## Crystals of four elements: calculated effective hole mass and effective electron mass

We calculate the effective hole mass and effective electron mass of 9 crystals of four elements with r2SCAN in VASP 6.6.1, and the table below gives the results. We take the mean atomic mass from the formula, not from the calculations.

```
crystal     structure  mean atomic mass (u)  hole mass (mₑ)  electron mass (mₑ)
MgZnCd2Se4       Imm2                 78.80            0.33               0.132
Bi4Se4IBr3         Pm                126.53            1.20               0.353
Si2GeSnO8        P3m1                 31.29            2.19               0.605
Ba3HfGeO7        I4mm                 64.59            5.45               0.623
CsGeI2Br       P4/mmm                107.85            0.06               0.098
Sc4CuAg3O8       R-3m                 43.44            0.95               0.633
YScAl2N4         P2/m                 30.48            0.47               0.373
ZnIn4P4S          R3m                 68.06            0.23               0.098
Zn2SiGeSb4         Pc                 89.81            0.10               0.221
```

In most cases, a larger effective hole mass goes with a larger effective electron mass. Si2GeSnO8 and Sc4CuAg3O8 go against this tendency: Si2GeSnO8 has the larger effective hole mass (2.19 mₑ against 0.95 mₑ), yet its effective electron mass is smaller, 0.605 mₑ against 0.633 mₑ. Among the crystals that contain oxygen, 3 in all, the mean effective hole mass is 2.86 mₑ. For the rest it is 0.40 mₑ.